## Properties of point defects in crystals that contain tin: maximum gap near the Fermi level and maximum atomic spin moment

This table collects calculated maximum gap near the Fermi level and maximum atomic spin moment for 8 point defects in crystals that contain tin. All values come from LDA calculations carried out in SIESTA 5.4.2. Structural relaxation had been carried out earlier with PBEsol.

| crystal | crystal structure | defect | max. gap near the Fermi level (eV) | max. spin moment of an atom (μB) |
|---|---|---|---|---|
| Mg3ZnSn2O8 | R-3m | Al-doped, cell of 28 atoms | 1.64 | 0.1 |
| CdSi2SnO7 | C2 | In-doped, cell of 33 atoms | 2.30 | 0.2 |
| Si2SnO6 | C2 | Bi-doped, cell of 36 atoms | 2.20 | 0.2 |
| Mg2SiSnO6 | R3 | Mg-on-Sn antisite, cell of 40 atoms | 3.49 | 0.2 |
| MgCdSn2O6 | R3 | Au-doped, cell of 40 atoms | 0.93 | 0.5 |
| Si2GeSnO8 | Immm | Ta-doped, cell of 48 atoms | 2.20 | 0.5 |
| SnO2 | P4_2/mnm | Sn vacancy, +2% biaxial strain in the (001) plane, cell of 23 atoms | 0.81 | 0.6 |
| HfSnO4 | Cmmm | Sn vacancy, cell of 23 atoms | 2.52 | 0.7 |

At one end of the range stands the Mg-on-Sn antisite in Mg2SiSnO6, with a maximum gap near the Fermi level of 3.49 eV. At the other stands the Sn vacancy in SnO2, with 0.81 eV. Sorting the crystals by maximum gap near the Fermi level leaves the maximum atomic spin moment without any clear pattern.